# Minimum direct gap, electron affinity and ionisation energy computed for a set of films that contain aluminium

We calculated the minimum direct gap, electron affinity and ionisation energy of 6 films that contain aluminium with WC. The runs were done in Quantum ESPRESSO 7.5. The table below collects the results. All structures had been relaxed with PBEsol before these calculations.

| crystal | crystal structure | film | minimum direct gap (eV) | electron affinity (eV) | ionisation energy (eV) |
|---|---|---|---|---|---|
| GaAlN2(110) | – | 8 Å, Al at the surface | 1.738 | 3.4 | 4.399 |
| Al2B3P5(010) | Cm | 6.8 Å | 0.786 | 4.8 | 5.463 |
| AlSb(110) | zinc blende | 15.2 Å | 1.177 | 4.4 | 4.868 |
| AlN(110) | zinc blende | 4.6 Å | 2.080 | 3.6 | 5.212 |
| Sc4AlN5(110) | C2/m | 8.8 Å | 0.847 | 2.6 | 3.244 |
| ScAlN2(11-20) | P3m1 | 10.0 Å | 2.287 | 2.0 | 4.288 |

At 4.8 eV, Al2B3P5(010) shows the largest electron affinity of the set. ScAlN2(11-20) shows the smallest, with 2.0 eV. Crystals with a larger electron affinity tend to have a higher ionisation energy. The trend is not strict. AlSb(110) and AlN(110) run against this trend. AlSb(110) has the larger electron affinity (4.4 eV against 3.6 eV). Yet its ionisation energy is lower (4.868 eV against 5.212 eV).